### Films that contain molybdenum: calculated density of states near the Fermi level and work function

We calculate the density of states near the Fermi level and work function of 13 films that contain molybdenum with WC in SIESTA, and the table below gives the results. These calculations start from structures that we relax beforehand with PBEsol.

```
crystal	crystal structure	film	DOS within 0.2 eV of the Fermi level (states/eV per atom)	work function (eV)
WMoC(11-20)	P3m1	4.6 Å	0.9	3.9
TaMo3N4(10-10)	P-3m1	12.3 Å	0.5	4.5
Mo2AsP(100)	Pmn2_1	8.2 Å	0.8	4.2
Fe2MoB4(001)	Immm	12.5 Å	0.5	4.3
Ti2TaMo3(010)	Cmmm	9.2 Å	1.0	4.3
Co3Mo(0001)	P6_3/mmc	6.0 Å	1.0	4.8
TaW2Mo(001)	C2/c	9.0 Å	0.7	4.5
AlMoB(001)	Cmcm	7.7 Å	0.5	4.2
WMoSi4(110)	Cmme	3.9 Å	0.5	4.9
Fe7Mo2(001)	–	13 Å, Mo at the surface	1.0	4.4
Mo2N(10-11)	R-3m	7.4 Å	0.7	3.7
TiMo(110)	CsCl type	8.8 Å	1.2	4.2
MnMo(010)	Cmmm	4.2 Å	1.4	4.3
```

In this table, work function and density of states near the Fermi level show no clear relation. The work function ranges from 3.7 eV for Mo2N(10-11) to 4.9 eV for WMoSi4(110).